## Calculated density and density of states near the Fermi level for crystals of space group Pm

Here are 11 crystals of space group Pm. For each one we give the density and density of states near the Fermi level, calculated with PBE in CP2K.

| crystal | density (g/cm³) | DOS within 0.2 eV of the Fermi level (states/eV per atom) |
|---|---|---|
| Co3Ru3WMo | 12.096 | 0.75 |
| PdPt3Si2Ge2 | 11.455 | 0.26 |
| Ag2AuSn | 11.266 | 0.29 |
| Hf2PtWSi4 | 10.766 | 0.37 |
| NiIrSiGe | 10.227 | 0.18 |
| CoNi2IrGe4 | 9.529 | 0.34 |
| CoNiPd2Ge4 | 8.498 | 0.35 |
| TiNbSiGe | 6.284 | 0.59 |
| Ti4PtSi3 | 6.223 | 0.79 |
| Ga3InAs2N2 | 5.574 | 0.13 |
| Ti3VSi3Ge | 4.917 | 0.62 |

Co3Ru3WMo has the highest density in the table, at 12.096 g/cm³. Ti3VSi3Ge has the lowest density, at 4.917 g/cm³. The density of states near the Fermi level and the density do not follow each other in any clear way in this set. The 3 crystals that contain titanium have a mean density of 5.808 g/cm³. For the others the mean is 9.926 g/cm³.